# Calculated density and formation energy of crystals that contain tungsten

Listed are 6 crystals that contain tungsten together with their density and formation energy. The numbers come from calculations with PBEsol, run in VASP.

| crystal | structure | density (g/cm³) | formation energy (eV/atom) |
|---|---|---|---|
| Nb2WCN2 | P3m1 | 10.73 | -0.921 |
| W3Mo | P2_1/m | 17.20 | -0.003 |
| WSe3O12 | R-3 | 6.16 | -0.784 |
| CrW3O12 | I4mm | 6.09 | -1.987 |
| NiWP2 | P-3m1 | 9.58 | -0.503 |
| Re3W | Pmma | 20.59 | 0.216 |

The formation energy spans a range from -1.987 eV/atom for CrW3O12 up to 0.216 eV/atom for Re3W, which mark the lowest and highest values in the set. By and large, the formation energy and the density rise together here: where the formation energy is higher, the density is usually higher too. A case that breaks the pattern is WSe3O12. Its formation energy of -0.784 eV/atom is higher than the -0.921 eV/atom of Nb2WCN2, and yet its density, at 6.16 g/cm³, is lower than the 10.73 g/cm³ of Nb2WCN2.